Films with (11-20) faces: electron affinity, ionisation energy and band gap

For 13 films with (11-20) faces, the electron affinity, ionisation energy and band gap were calculated at the HSE06@PBE level using GPAW 26.7.0. The results are collected in the following table. Before the calculations, each structure was relaxed using PBEsol.

| crystal | crystal structure | film | electron affinity (eV) | ionisation energy (eV) | band gap (eV) |
|---|---|---|---|---|---|
| MgSiN2(11-20) | P3m1 | 7.7 Å | 2.642 | 5.7 | 3.036 |
| GaAl3N4(11-20) | P3m1 | 4.7 Å | 3.231 | 6.3 | 3.044 |
| Ga2AsP(11-20) | R3m | 5.9 Å | 4.688 | 5.5 | 0.853 |
| SrClF(11-20) | P6_3/mmc | 8.2 Å | 1.198 | 8.0 | 6.814 |
| AgHF2(11-20) | R-3m | 7.4 Å | 3.707 | 7.6 | 3.923 |
| BeO(11-20) | wurtzite | 4.0 Å | 1.377 | 8.3 | 6.897 |
| CaCdF4(11-20) | R-3m | 3.8 Å | 2.673 | 9.2 | 6.479 |
| AlAs(11-20) | wurtzite | 6.0 Å | 4.226 | 5.9 | 1.625 |
| MgO(11-20) | wurtzite | 9.9 Å | 2.258 | 7.0 | 4.739 |
| GaInS3(11-20) | R3c | 12.7 Å | 4.854 | 7.3 | 2.438 |
| ZnHgS2(11-20) | P3m1 | 5.9 Å | 3.848 | 6.7 | 2.804 |
| Na3YCl6(11-20) | R-3 | 7.0 Å | 2.046 | 8.2 | 6.118 |
| MgCdSeS(11-20) | – | 8 Å, Se at the surface | 3.629 | 6.6 | 2.962 |

A larger band gap mostly goes with a smaller electron affinity in this table. The trend does not hold for every pair. AgHF2(11-20) has the larger band gap (3.923 eV against 3.036 eV), yet its electron affinity is larger than that of MgSiN2(11-20) (3.707 eV against 2.642 eV). At one end of the electron affinity range stands GaInS3(11-20) with 4.854 eV. At the other end stands SrClF(11-20) with 1.198 eV.